### Table of density and lattice parameter a for crystals of space group I4/mmm that contain silicon

This exercise uses calculated data for 17 crystals of space group I4/mmm that contain silicon. The table gives density and lattice parameter a, obtained with CHGNet 0.3.0 in the chgnet package. One column is not a calculated result. The mean atomic mass follows from the formula of each crystal.

| crystal | density (g/cm³) | a (Å) | mean atomic mass (u) |
|---|---|---|---|
| LaPd2Si2 | 7.32 | 4.2970 | 81.6 |
| LaPt2Si2 | 10.51 | 4.2865 | 117.0 |
| PrAg2Si2 | 6.97 | 4.2454 | 82.6 |
| LaRu2Si2 | 7.32 | 4.2377 | 79.4 |
| LaNi2Si2 | 6.34 | 4.1255 | 62.5 |
| NdRh2Si2 | 7.85 | 4.1029 | 81.2 |
| LuIr2Si2 | 12.55 | 4.0605 | 123.1 |
| LaFe2Si2 | 6.23 | 4.0522 | 61.4 |
| LaMn2Si2 | 5.95 | 4.0048 | 61.0 |
| PrCo2Si2 | 6.65 | 3.9432 | 63.0 |
| ErNi2Si2 | 7.69 | 3.9266 | 68.2 |
| LuNi2Si2 | 7.99 | 3.8996 | 69.7 |
| CoNi2Si6 | 4.88 | 3.7969 | 38.3 |
| ScNi2Si2 | 5.23 | 3.7852 | 43.7 |
| NbSi2 | 5.52 | 3.2594 | 49.7 |
| TaSi2 | 8.92 | 3.2432 | 79.0 |
| VSi2 | 4.67 | 3.1150 | 35.7 |

Next we compare the mean atomic mass with the lattice parameter a. Crystals with a higher mean atomic mass mostly have a larger lattice parameter a as well. An exception to the trend: TaSi2 has a higher mean atomic mass than LaMn2Si2 (79.0 u against 61.0 u), but a smaller lattice parameter a (3.2432 Å against 4.0048 Å). A group series is LaNi2Si2 4.1255 Å, LaPd2Si2 4.2970 Å, LaPt2Si2 4.2865 Å. Here one element moves down its group. The lattice parameter a, however, follows no steady trend.